# Calculated mean nearest-neighbour distance and net spin moment per atom for films with (001) faces that contain copper

Here are calculated values for 15 films with (001) faces that contain copper, covering mean nearest-neighbour distance and net spin moment per atom, obtained with PBEsol using VASP 6.6.1.

| crystal | crystal structure | film | mean nearest-neighbour distance (Å) | net moment per atom (μB) |
|---|---|---|---|---|
| SrCaCuO4(001) | – | 12 Å, Ca at the surface | 2.057 | 0.01 |
| CdCu2O3(001) | – | 7 Å, Cu at the surface | 2.128 | 0.21 |
| Co3Cu2(001) | C2/m | 3.9 Å | 2.348 | 1.01 |
| TiCoCu(001) | – | 9 Å, Co at the surface | 2.353 | 0.14 |
| Co2Ni2Cu(001) | Immm | 12.4 Å | 2.395 | 0.91 |
| NiCu(001) | C2/m | 11.5 Å | 2.412 | 0.07 |
| AlCoCu3(001) | – | 10 Å, Co at the surface | 2.417 | 0.22 |
| Ni2CuAg(001) | – | 8 Å, Ag at the surface | 2.427 | 0.14 |
| Co2Cu2Ag(001) | C2/m | 4.3 Å | 2.429 | 0.79 |
| Co2Cu3(001) | Immm | 12.6 Å | 2.431 | 0.65 |
| Ni2CuPd(001) | – | 9 Å, Cu at the surface | 2.435 | 0.36 |
| CoCu5(001) | P2/m | 12.4 Å | 2.473 | 0.23 |
| NiCu2(001) | – | 11 Å, Ni at the surface | 2.475 | 0.15 |
| NiCu4Ru2(001) | – | 8 Å, Ru at the surface | 2.493 | 0.19 |
| CoCu3(001) | – | 14 Å, Co at the surface | 2.502 | 0.45 |

Sorting by net spin moment per atom tells little about the mean nearest-neighbour distance here, as the two do not appear to be related. Co3Cu2(001) has the largest net spin moment per atom in the table at 1.01 μB, while SrCaCuO4(001) has the smallest at 0.01 μB. The mean net spin moment per atom is 0.55 μB over the 8 crystals that contain cobalt and 0.16 μB over the others.